# Comparison of crystals that contain iron by density of states near the Fermi level and maximum atomic spin moment

The 9 crystals that contain iron in the table were treated with revTPSS in VASP, and their density of states near the Fermi level and maximum atomic spin moment are given as calculated. All structures were first relaxed with PBEsol and then used for these calculations.

```
crystal,structure,DOS within 0.2 eV of the Fermi level (states/eV per atom),max. spin moment of an atom (μB)
FeSe3C,R-3c,0.38,1.54
MnFeNi3Pd3,P2/m,0.63,3.61
Cr3Fe3Sn2,P-6m2,0.66,2.17
Fe2CoPt2,I4mm,0.68,2.79
Fe2Ni3Pt3,P4mm,0.80,3.10
FeCO3,R-3c,0.81,3.60
FeCo2Pd,P4/mmm,0.81,2.81
GaFe2Au,Heusler,0.83,2.48
FePt3,R-3m,0.95,2.96
```

Ranked by density of states near the Fermi level, the crystals show no orderly sequence in maximum atomic spin moment. MnFeNi3Pd3 has the largest maximum atomic spin moment in the table, at 3.61 μB, and FeSe3C the smallest, at 1.54 μB.